This table lists the mean nearest-neighbour distance, density of states near the Fermi level and lattice parameter b of 11 crystals of space group P2/m that contain molybdenum. The values were calculated with rev-vdW-DF2 in VASP. Unlike the other values, the mean atomic mass is not a result of the calculations. It is taken from the formula.

```
crystal     mean nearest-neighbour distance (Å)  DOS within 0.2 eV of the Fermi level (states/eV per atom)  mean atomic mass (u)  b (Å)
W3Mo                                       2.74                                                        0.5                161.87   4.47
TiMoCl4                                    2.47                                                        0.5                 47.60   3.21
MoSnS4                                     2.45                                                        0.4                 57.15   3.45
PtMoTe4                                    2.72                                                        0.7                133.57   3.75
VMoCl4                                     2.45                                                        0.4                 48.12   3.29
ZrMoCl4                                    2.53                                                        0.3                 54.83   3.28
PtMoSe4                                    2.54                                                        0.6                101.15   3.54
MoSnTe4                                    2.77                                                        0.7                120.84   3.70
PtMoS4                                     2.42                                                        0.6                 69.88   3.41
HfMoTe2Se2                                 2.66                                                        0.7                114.60   3.58
MoSnCl4                                    2.52                                                        0.3                 59.41   3.28
```

The lattice parameter b and the mean atomic mass seem to rise together. There may be exceptions to this. Comparing VMoCl4 and MoSnCl4 shows an exception. The lattice parameter b is larger for VMoCl4 (3.29 Å) than for MoSnCl4 (3.28 Å). The mean atomic mass, however, is lower for VMoCl4 (48.12 u) than for MoSnCl4 (59.41 u).

The 4 crystals that contain chlorine have a mean lattice parameter b of 3.26 Å. The other crystals have a mean lattice parameter b of 3.70 Å. W3Mo has a lattice parameter b of 4.47 Å. This is the largest lattice parameter b in the table. TiMoCl4 has the smallest lattice parameter b, at 3.21 Å. In the series PtMoS4 3.41 Å, PtMoSe4 3.54 Å, PtMoTe4 3.75 Å, one element is replaced by the next one down its group. Each step increases the lattice parameter b.